Calculated with r2SCAN in VASP, the band gaps of 9 crystals of space group Cm are listed here. Structures come from an earlier relaxation with PBE. The mean atomic mass is not a calculated result but follows from the formula.

```
crystal	mean atomic mass (u)	band gap (eV)
Si4Ge2SnC3	41.23	0.000
GePb4C3	117.18	0.000
SiGe5C4	43.93	0.000
TiMoH	48.27	0.000
Cs4Sb3As3	112.17	0.582
Sc2InBN4	33.95	1.073
Ga2InBN4	40.14	1.436
ZnGeSn2O4	54.93	1.535
Mg2Cd3Te4Se	97.52	1.598
```

Averaged over the 3 crystals that contain carbon, the band gap is 0.000 eV, against 1.037 eV for the rest. No clear link between mean atomic mass and band gap appears here.